**Data for crystals that contain lanthanum: minimum direct gap, formation energy and density**

Calculations with r2SCAN+D3(BJ) in the unnamed plane-wave code were performed for 9 crystals that contain lanthanum, and the resulting minimum direct gap, formation energy and density are collected in the table below.

| crystal | structure | minimum direct gap (eV) | formation energy (eV/atom) | density (g/cm³) |
|---|---|---|---|---|
| KLaHf2O6 | I-42m | 4.68 | -3.569 | 7.75 |
| Na2La2Si3O10 | I4/mmm | 4.34 | -3.013 | 5.22 |
| La2SeCl2F2 | R-3m | 3.05 | -3.384 | 4.89 |
| LaYI2O2 | Imma | 4.10 | -3.187 | 5.65 |
| LaScO3 | Pnma | 4.51 | -3.892 | 5.83 |
| Na2La2Sn3O10 | I4/mmm | 2.62 | -2.390 | 5.91 |
| Na2La2Zr3O10 | I4/mmm | 3.90 | -3.350 | 5.11 |
| LaSO | Cmce | 2.37 | -2.981 | 5.36 |
| LaBiS2O | P4/nmm | 1.12 | -2.030 | 6.26 |

- Crystals with a higher formation energy mostly have a smaller minimum direct gap.
- An exception is found in Na2La2Si3O10 and La2SeCl2F2: Na2La2Si3O10 has the higher formation energy of the two (-3.013 eV/atom against -3.384 eV/atom), yet its minimum direct gap is larger than that of La2SeCl2F2 (4.34 eV against 3.05 eV).
- The minimum direct gap ranges from 1.12 eV for LaBiS2O to 4.68 eV for KLaHf2O6.